For 9 crystals with the rock-salt structure that contain nitrogen, the density and volume per atom were computed with PBE. The program used was VASP. The table summarises the results. Unlike the other columns, the mean atomic mass does not come from the calculations but from the formula of each crystal.

| crystal | density (g/cm³) | volume per atom (Å³) | mean atomic mass (u) |
|---|---|---|---|
| BiN | 10.9 | 17.0 | 111.5 |
| GdN | 9.2 | 15.5 | 85.6 |
| CeN | 7.9 | 16.1 | 77.1 |
| NbN | 8.2 | 10.8 | 53.5 |
| ZrN | 7.2 | 12.1 | 52.6 |
| YN | 5.8 | 14.8 | 51.5 |
| GeN | 6.4 | 11.3 | 43.3 |
| GaN | 7.1 | 9.8 | 41.9 |
| SiN | 3.6 | 9.6 | 21.0 |

When we compare mean atomic mass and volume per atom, we find that the two tend to rise together: a higher mean atomic mass mostly goes with a larger volume per atom. The tendency does not hold for every pair. Compare NbN and YN: NbN has the higher mean atomic mass (53.5 u against 51.5 u), while its volume per atom is smaller (10.8 Å³ against 14.8 Å³).